The table below lists the band gaps of 12 crystals that contain sodium, which I calculated with HSE06@PBE in GPAW. For the structures I relied on a prior relaxation with PBE, a separate method from the one behind these numbers. One column differs from the others: the mean atomic mass is given by the formula, not by the calculations.

```
crystal             structure  band gap (eV)  mean atomic mass (u)
NaLiSi2                  C2/c          0.962                 21.52
NaAuBrCl                  R3m          1.073                 83.83
NaBiO2                   R-3m          1.174                 65.99
NaLiSiH6                F-43m          2.502                  7.12
Na2AlGaO4               P-3m1          2.784                 25.84
NaLaSn2O6               I-42m          3.243                 49.53
NaNbO3                   Cmcm          3.542                 32.78
NaTaO3       cubic perovskite          4.044                 50.39
NaNbO3                    R3m          4.295                 32.78
Na3NbO8                 I-42m          5.121                 24.16
Na3LiBr2Cl2              Cmm2          5.394                 38.33
NaLi3F4                 Pm-3m          9.790                 14.98
```

At one end of the range in band gap stands NaLi3F4 with 9.790 eV, at the other NaLiSi2 with 0.962 eV. Here band gap and mean atomic mass do not follow each other in any obvious way. Calculations of this kind leave open whether each of these crystals can be made. A few exist only on paper.